### Band gaps for a set of crystals that contain caesium

Listed are 13 crystals that contain caesium together with their band gaps. The numbers come from calculations with HSEsol, run in VASP. Structures were relaxed with PBE first, and the properties were then calculated on those fixed structures with a different method. No calculation is behind the mean atomic mass. It is fixed by the composition given in the formula.

```
crystal       structure  mean atomic mass (u)  band gap (eV)
Cs3Rb3Br2O2        Fmmm                  84.7           1.32
CsInWMoO8          P3m1                  54.6           5.67
Cs4PbCl6           R-3c                  86.5           5.22
Cs2SnPbI6        P4/mmm                 135.3           1.34
CsNa2BO3           Pmmn                  34.0           4.79
Cs2AlAgBr6        Fm-3m                  88.0           2.27
Cs2TiF6           P-3m1                  47.5           6.93
Cs4TaBiCl12       P-3m1                  74.8           2.32
Cs2SnPbI3Cl3       Pmmm                 107.9           1.61
CsNaF2             R-3m                  48.5           7.28
Cs2BrCl            P4mm                  95.3           5.44
CsH           CsCl type                  67.0           3.35
Cs2AgSbBr6        Fm-3m                  97.5           1.58
```

Looking down the table, you will see that a lower mean atomic mass mostly comes with a larger band gap, although not in every case. Compare Cs2BrCl with Cs4TaBiCl12. The band gap is 5.44 eV for Cs2BrCl and 2.32 eV for Cs4TaBiCl12, so Cs2BrCl has the larger band gap. Even so, its mean atomic mass is higher: 95.3 u against 74.8 u. The largest band gap in the table belongs to CsNaF2, at 7.28 eV. At the other end, Cs3Rb3Br2O2 has the smallest band gap, at 1.32 eV.